### Crystals that contain potassium and their density and volume per atom

Below you'll find 15 crystals that contain potassium with their density and volume per atom. These are calculated values. The method was PBE, run in VASP 6.6.1. The mean atomic mass was not calculated. It is read off from the formula of each crystal.

| crystal | mean atomic mass (u) | density (g/cm³) | volume per atom (Å³) |
|---|---|---|---|
| K3Br (Cu3Au type) | 49 | 1.57 | 52.0 |
| KBr (R3m) | 60 | 1.91 | 51.7 |
| KZn (CsCl type) | 52 | 2.33 | 37.2 |
| K2IF (R-3m) | 56 | 2.96 | 31.4 |
| KNbAl4 (F-43m) | 40 | 3.48 | 19.1 |
| KRuB (P4/mmm) | 50 | 3.52 | 23.7 |
| KI3 (P6_3/mmc) | 105 | 3.92 | 44.5 |
| KGe3 (I-4m2) | 64 | 4.01 | 26.6 |
| KZr2 (fluorite) | 74 | 4.01 | 30.6 |
| KAlAs3 (P6_3/mmc) | 58 | 4.02 | 24.1 |
| KGe3Pb (Pm-3m) | 93 | 4.30 | 35.8 |
| KPd2Se2I (Cmmm) | 89 | 4.79 | 31.0 |
| KNbMo3 (P4mm) | 84 | 6.19 | 22.5 |
| KNb3 (Cu3Au type) | 79 | 6.33 | 20.9 |
| KNb3O (Pm-3m) | 67 | 6.37 | 17.4 |

KNb3O has the highest density in the table, at 6.37 g/cm³. K3Br has the lowest, at 1.57 g/cm³. Density and volume per atom mostly move in opposite directions. Where the density is higher, the volume per atom is usually smaller.

KPd2Se2I and KNbAl4 go against this. KPd2Se2I has the higher density, 4.79 g/cm³ against 3.48 g/cm³. Yet its volume per atom is larger, 31.0 Å³ against 19.1 Å³. KPd2Se2I has the larger volume per atom. It still comes out denser than KNbAl4. That is because its atoms are heavier on average: 89 u for KPd2Se2I, 40 u for KNbAl4. With density being mean atomic mass over volume per atom, the mass difference carries it. Averaged over the 4 crystals that contain niobium, the density is 5.59 g/cm³. For the rest it is 3.39 g/cm³.